### Calculated density of states near the Fermi level and Fermi velocity across crystals of space group I-4m2

For 11 crystals of space group I-4m2, the table gives the density of states near the Fermi level and Fermi velocity that FLEUR MaX-R8.1 yields at the PBEsol level. The formula alone fixes the mean atomic mass, so the calculations do not affect it.

```
crystal   mean atomic mass (u)  DOS within 0.2 eV of the Fermi level (states/eV per atom)  mean Fermi velocity (×10⁵ m/s)
CoNiPt2                    127                                                      1.199                             2.9
FeCoNi2                     58                                                      1.005                             2.7
CoNiCuMo                    69                                                      0.764                             2.9
TiGaAgRu                    82                                                      0.610                             3.7
PdGe                        90                                                      0.513                             6.5
InGe                        94                                                      0.491                            10.5
MgGaIn                      70                                                      0.441                            12.3
MgGaCd                      69                                                      0.426                            11.2
InSb                       118                                                      0.407                            12.1
SiGe                        50                                                      0.364                            13.2
PdPtGe                     125                                                      0.275                             9.8
```

A higher Fermi velocity tends to go with a lower density of states near the Fermi level in this set. An exception is MgGaIn, whose Fermi velocity of 12.3 ×10⁵ m/s is higher than that of PdPtGe (9.8 ×10⁵ m/s), while its density of states near the Fermi level, 0.441 states/eV per atom, is higher than that of PdPtGe, 0.275 states/eV per atom. The mean density of states near the Fermi level reaches 0.989 states/eV per atom among the 3 crystals that contain nickel and 0.441 states/eV per atom among the rest. At 1.199 states/eV per atom, the density of states near the Fermi level of CoNiPt2 exceeds that of every other crystal here, and at 0.275 states/eV per atom, the density of states near the Fermi level of PdPtGe falls below all the rest.